Below are 15 point defects in crystals that contain titanium with their distance to the site's neighbours and substitution energy, all computed with PET-MAD-S 1.6 using UPET 0.3.1.

| crystal | crystal structure | defect | mean distance to neighbours (Å) | substitution energy (eV) |
|---|---|---|---|---|
| TiTaNb2N4 | P3m1 | Bi-doped, cell of 32 atoms | 2.3670 | 7.20 |
| Ti8C5 | R-3m | Si-doped, cell of 26 atoms | 2.3259 | 4.03 |
| TiSiC2 | P6_3mc | In-doped, cell of 32 atoms | 2.1755 | 2.97 |
| Ti2CO | R-3m | P-doped, cell of 28 atoms | 2.2883 | 2.17 |
| Sr2TiNbO6 | I4/m | Sc-doped, cell of 30 atoms | 2.6927 | 1.58 |
| Ti4Nb3Al9 | P4/mmm | Mg-doped, cell of 32 atoms | 2.8729 | 1.25 |
| TiTaAl6 | Cmmm | Sn-doped, +1.5% biaxial strain in the (001) plane, cell of 32 atoms | 2.8733 | 1.11 |
| Ti6Al16Ir7 | Fm-3m | Ge-doped, cell of 29 atoms | 2.6444 | 0.30 |
| TiAl2 | Cmmm | Nb-doped, cell of 36 atoms | 2.8348 | 0.19 |
| HfTi2CN2 | Imm2 | Zr-doped, cell of 30 atoms | 2.2493 | 0.14 |
| Ti4AlGeC2 | P-6m2 | Si-doped, cell of 32 atoms | 2.8909 | 0.11 |
| TiC | rock salt | Ta-doped, cell of 32 atoms | 2.1877 | 0.08 |
| ZrTiTa2N4 | Pmm2 | Hf-doped, −1% biaxial strain in the (001) plane, cell of 32 atoms | 2.2067 | -0.07 |
| BaSr2Ti3O9 | P-3m1 | Hf-doped, cell of 30 atoms | 2.0561 | -0.78 |
| Hf3TiTe8 | – | Se-doped, sheet, cell of 36 atoms | 2.6587 | -0.82 |

Of all entries, Si-doped Ti4AlGeC2 reaches the largest distance to the site's neighbours, 2.8909 Å, while Hf-doped BaSr2Ti3O9 has the smallest distance to the site's neighbours, 2.0561 Å. No consistent trend links substitution energy and distance to the site's neighbours in these data. Averaged over the 5 crystals that contain aluminium, the distance to the site's neighbours is 2.8233 Å, against 2.3208 Å for the rest. The energies refer to neutral defects and to atoms taken from or returned to the pure elements.